The table below lists the effective electron mass and band gap of 9 crystals of three elements, calculated with mBJ in VASP. The calculations were performed on structures that had been relaxed with r2SCAN+rVV10 beforehand. Unlike the other columns, the mean atomic mass is not a result of the calculations but is obtained from the formula of each crystal.

```
crystal         electron mass (mₑ)  band gap (eV)  mean atomic mass (u)
B2AsN (P-6m2)                  0.1           0.69                 27.64
B2PN (P-6m2)                   0.2           0.75                 16.65
GeSnO2 (P4mm)                  0.3           0.81                 55.83
MgPbSe2 (Cm)                   0.2           1.18                 97.36
Ge4Se3S (Pm)                   0.3           1.29                 69.94
ZnSnO2 (P4mm)                  0.6           2.48                 54.02
MgSnO2 (P4mm)                  0.6           2.58                 43.75
SnPb5O8 (P-1)                  1.0           3.01                 91.62
NiSb2F12 (P-1)                 1.2           5.25                 35.35
```

The largest band gap in the table belongs to NiSb2F12, with 5.25 eV. At the other end of the range lies B2AsN, with 0.69 eV. For most pairs of crystals in the table, the one with the larger band gap also has the larger effective electron mass. One departure from the trend concerns MgPbSe2 and GeSnO2. With 1.18 eV against 0.81 eV, MgPbSe2 has the larger band gap, but its effective electron mass (0.2 mₑ) is smaller than that of GeSnO2 (0.3 mₑ).